I ran PBEsol calculations in the unnamed plane-wave code for 15 point defects in crystals that contain carbon. The table gives their distance to the site's neighbours, maximum gap near the Fermi level and change in volume per atom.

```
crystal	crystal structure	defect	mean distance to neighbours (Å)	max. gap near the Fermi level (eV)	change in volume (%)
MgCN2	P6_3/mmc	25% B	1.33	3.155	0.19
CuBC4N4	P-43m	P-doped, cell of 40 atoms	1.54	2.757	2.63
C	P6_3/mmc	N-doped, cell of 72 atoms	1.57	2.890	-0.07
AgBC4N4	P-43m	Se-doped, cell of 40 atoms	1.69	2.482	3.21
CO2	P3_121	Al-doped, cell of 54 atoms	1.70	6.122	4.72
KSrCO3F	P-6m2	P-doped, cell of 42 atoms	1.76	2.343	4.25
VGaC2	Cm	Ge-doped, cell of 40 atoms	1.98	0.482	-0.24
LaCO	C2/m	Ti-doped, cell of 24 atoms	1.99	2.274	-7.08
SiC2N4	Pn-3m	12.5% Sn	2.00	3.224	-1.98
SiC	R3m	14.3% In	2.17	0.286	6.73
Al4CO4	Cmc2_1	6.25% S	2.21	2.041	2.05
CdCN2	R-3m	25% Ga	2.24	0.780	-3.99
Mg2C	antifluorite	6.25% Se	2.43	0.285	4.59
Al4C3	R-3m	Sb-doped, cell of 63 atoms	2.45	0.673	3.84
Al4SeC2S	I-4	Cl-doped, cell of 64 atoms	2.56	1.342	-0.27
```

Crystals with a larger distance to the site's neighbours mostly have a smaller maximum gap near the Fermi level. It is a tendency, not a strict rule. SiC2N4 with 12.5% Sn and Se-doped AgBC4N4 go against this. SiC2N4 with 12.5% Sn has the larger distance to the site's neighbours, 2.00 Å against 1.69 Å. Yet its maximum gap near the Fermi level is larger, 3.224 eV against 2.482 eV. Likewise, Al4CO4 with 6.25% S and Ge-doped VGaC2 do not follow it. For distance to the site's neighbours, Al4CO4 with 6.25% S comes out at 2.21 Å and Ge-doped VGaC2 at 1.98 Å, so Al4CO4 with 6.25% S has the larger distance to the site's neighbours. For maximum gap near the Fermi level, Al4CO4 with 6.25% S gives 2.041 eV and Ge-doped VGaC2 gives 0.482 eV, so the maximum gap near the Fermi level of Al4CO4 with 6.25% S is larger. Averaged over the 3 crystals that contain aluminium, the distance to the site's neighbours is 2.41 Å. For the rest it is 1.87 Å.